## Point defects in crystals that contain oxygen and their computed maximum atomic spin moment, defect formation energy and maximum shift of a host atom

For 7 point defects in crystals that contain oxygen, we calculated maximum atomic spin moment, defect formation energy and maximum shift of a host atom with PBEsol as implemented in GPAW, and the results are collected below.

```
crystal,crystal structure,defect,max. spin moment of an atom (μB),defect formation energy (eV),max. shift of a host atom (Å)
Ba2ZnMoO6,Fm-3m,"Mo vacancy, cell of 39 atoms",0.14,15.60,0.3
ScAl3O6,R3,"Al vacancy (site 1 of 3), cell of 39 atoms",0.24,12.22,0.3
ZnAl4CdO8,Cm,"Al vacancy (site 2 of 4), cell of 27 atoms",0.25,10.75,0.3
MnP2O6,P-31m,"O interstitial, cell of 28 atoms",4.44,2.95,0.8
Si3GeO8,C2,"F interstitial, cell of 25 atoms",0.35,0.48,0.8
GeO2,P3_221,"F interstitial, cell of 28 atoms",0.36,0.40,0.8
Na14Mn2O9,P-3,"Na vacancy (site 1 of 3), cell of 24 atoms",4.09,0.19,0.2
```

On the whole, a crystal with a higher defect formation energy usually has a smaller maximum atomic spin moment. The tendency does not hold for the O interstitial in MnP2O6 compared with the F interstitial in GeO2. Although the defect formation energy of the O interstitial in MnP2O6 is higher, at 2.95 eV against 0.40 eV, its maximum atomic spin moment of 4.44 μB is larger than the 0.36 μB of the F interstitial in GeO2.